Using HSE06@PBE in GPAW 26.7.0, band gap, electron affinity and ionisation energy were calculated for 15 films with (001) faces, and the table gives the results. The crystal structures were relaxed beforehand with another method, PBEsol.

```
crystal         crystal structure                    film  band gap (eV)  electron affinity (eV)  ionisation energy (eV)
NaH(001)                rock salt                   7.2 Å          4.054                     0.8                   4.869
C(001)                       Ia-3         4.5 Å, H-capped          3.649                     0.9                   4.574
NaLaO2(001)              I4_1/amd                   8.5 Å          3.302                     1.1                   4.355
SrO(001)                rock salt                   7.7 Å          3.766                     1.1                   4.853
ZrNF(001)                  P2_1/c                   5.3 Å          2.322                     1.3                   3.581
LiI(001)                rock salt                  11.8 Å          5.196                     1.4                   6.610
ZrSiO4(001)                     –   8 Å, O at the surface          6.236                     2.5                   8.700
Si2Te3O10(001)                  –  9 Å, Si at the surface          4.927                     2.7                   7.620
NbAlO4(001)                  C2/m                  12.3 Å          5.333                     2.8                   8.131
PbTe(001)               rock salt                  12.9 Å          1.424                     3.3                   4.753
Na4SnS4(001)              P-42_1c                  13.9 Å          3.110                     3.6                   6.663
KBrO4(001)                 I4_1/a                  13.0 Å          5.196                     3.8                   8.995
MoPbO4(001)                I4_1/a                  12.0 Å          3.837                     3.9                   7.754
ZnSnO3(001)                  C2/m                  11.8 Å          3.243                     5.9                   9.142
CdSnO3(001)                  C2/m                  14.1 Å          2.274                     5.9                   8.188
```

As a rule, a larger electron affinity goes with a higher ionisation energy in this table. Compare ZrNF(001) with NaH(001): ZrNF(001) has the larger electron affinity, 1.3 eV against 0.8 eV, and still its ionisation energy (3.581 eV) is lower than that of NaH(001) (4.869 eV). Taking the 3 crystals that contain tin as one group, their mean electron affinity is 5.1 eV, against 2.1 eV for the rest.